## Point defects in crystals that contain gallium compared by maximum shift of a host atom, defect formation energy and outward shift of the neighbours

This table covers 17 point defects in crystals that contain gallium. Their maximum shift of a host atom, defect formation energy and outward shift of the neighbours were calculated in SevenNet 0.13.0 at the SevenNet-0+D3(BJ) level.

```
crystal       crystal structure                                                                                                     defect  max. shift of a host atom (Å)  defect formation energy (eV)  mean outward shift of neighbours (Å)
MgZnAl2Ga2O8               Imm2                                                                        Mg-on-Ga antisite, cell of 28 atoms                           0.07                        -0.156                                 0.056
ScAl2GaO6                    R3                                                                               Sc vacancy, cell of 39 atoms                           0.18                        12.734                                 0.141
AlGaO3                      R3c                                                                        Al-on-Ga antisite, cell of 40 atoms                           0.07                        -2.936                                -0.054
Al2GaSb3                   P3m1                                                       Sb vacancy (next to 1 Al and 3 Ga), cell of 23 atoms                           1.07                         2.125                                -0.484
Sc3GaO6                     R-3                                                                        Sc-on-Ga antisite, cell of 40 atoms                           0.08                        -4.404                                 0.065
Al2Ga4InP7                  R3m                                                                  P vacancy (site 1 of 7), cell of 41 atoms                           1.23                         2.025                                -0.365
AlGaInP3                     Cm  In-on-P antisite (next to 2 Al, 1 Ga and 1 In), +1.6% biaxial strain in the (100) plane, cell of 36 atoms                           0.27                         2.204                                 0.227
Sc2AlGaN4                   I-4                                                                 Sc vacancy (site 2 of 2), cell of 31 atoms                           0.15                         9.289                                 0.134
AlGaAsP                     R3m                                                                               As vacancy, cell of 27 atoms                           0.46                         3.033                                -0.433
GaInTeSe                   P3m1                                                                Te vacancy (next to 3 Ga), cell of 31 atoms                           0.36                         1.833                                -0.350
Ga8TeSe7                   P3m1                                                                 Se vacancy (site 1 of 7), cell of 47 atoms                           0.24                         2.378                                -0.238
Zn2AlGa3O8                 R-3m                                                                        Al-on-Zn antisite, cell of 28 atoms                           0.15                        -1.908                                -0.136
Ga2NiS4                       –                                                                        Ni vacancy, sheet, cell of 27 atoms                           0.07                         1.130                                 0.011
AlGa2Te3                   C2/m                                                                Te vacancy (next to 3 Ga), cell of 35 atoms                           0.60                         1.639                                -0.492
Ga3AsN2                  Cmc2_1                                                                               As vacancy, cell of 35 atoms                           0.72                         1.532                                -0.356
Ga2TeSe                   P-3m1                                                                               Te vacancy, cell of 31 atoms                           0.32                         1.732                                -0.309
Al3Ga2As5                   R3m                                                                 Al vacancy (site 2 of 3), cell of 29 atoms                           0.32                         2.599                                -0.288
```

Of all entries, the In-on-P antisite in AlGaInP3 has the largest outward shift of the neighbours, at 0.227 Å, and the Te vacancy in AlGa2Te3 the smallest, at -0.492 Å. On the whole, entries whose maximum shift of a host atom is larger show a smaller outward shift of the neighbours.

Despite a maximum shift of a host atom of 0.27 Å, larger than the 0.07 Å of the Al-on-Ga antisite in AlGaO3, the In-on-P antisite in AlGaInP3 has an outward shift of the neighbours of 0.227 Å, which is larger than the -0.054 Å of the Al-on-Ga antisite in AlGaO3. Averaged over the 3 entries that contain scandium, the outward shift of the neighbours is 0.113 Å. For the rest it is -0.229 Å.

Each defect is neutral, with its energy given for atoms exchanged with the pure elements.